The lattice parameter c and volume per atom in this table belong to 7 crystals of space group Pmn2_1 that contain platinum and result from calculations with PET-OMAD-S in UPET 0.3.1.

| crystal | c (Å) | volume per atom (Å³) |
|---|---|---|
| TaPtSi2 | 5.029 | 14.486 |
| InPt2P | 5.930 | 16.803 |
| InPt2Sb | 6.160 | 19.172 |
| InPt2As | 6.066 | 17.738 |
| PtIrSi2 | 6.017 | 14.439 |
| Al2NiPt | 5.150 | 13.564 |
| PdPtGe2 | 6.122 | 15.988 |

In general, a larger volume per atom goes with a larger lattice parameter c in this table. TaPtSi2 and PtIrSi2 go against the tendency. The volume per atom of TaPtSi2 is larger (14.486 Å³, compared with 14.439 Å³), and still its lattice parameter c is smaller: 5.029 Å compared with 6.017 Å. Averaged over the 3 crystals that contain indium, the lattice parameter c comes to 6.052 Å. The other crystals give a mean of 5.580 Å.